## Results for crystals of two elements: Young's modulus and volume per atom

Below are calculated values for 14 crystals of two elements. The table gives the Young's modulus and volume per atom, computed with EAM in LAMMPS. The mean atomic mass is not a result of the calculations. It follows from the formula.

```
crystal             Young's modulus (GPa)  volume per atom (Å³)  mean atomic mass (u)
Fe2Ni5 (C2/m)                       321.1                  10.5                 57.88
AgPt (NiAs type)                    144.6                  15.4                151.48
Ni3Pd (Cu3Au type)                  165.8                  12.0                 70.62
AgMo3 (P2/m)                        229.3                  16.4                 98.93
Ti2W5 (Fmmm)                        274.7                  16.3                144.99
PdPt3 (Cu3Au type)                  178.7                  14.9                172.91
Ta7W (Im-3m)                        198.6                  17.7                181.31
Fe2Pd3 (R-3m)                       141.4                  13.7                 86.19
TaW6 (R-3)                          367.9                  16.1                183.43
Co5Cu (Cm)                          174.6                  11.2                 59.70
Ta4Ag (I4/mmm)                      160.0                  18.2                166.33
Au5Pt3 (P4mm)                        92.8                  16.3                196.26
FePd5 (Cm)                          144.1                  14.3                 97.99
Ni5Pd2 (Immm)                       149.0                  12.2                 72.33
```

The Young's modulus does not follow the volume per atom in any clear way here. The 3 crystals that contain tungsten have a mean Young's modulus of 280.4 GPa. The others have a mean of 172.9 GPa.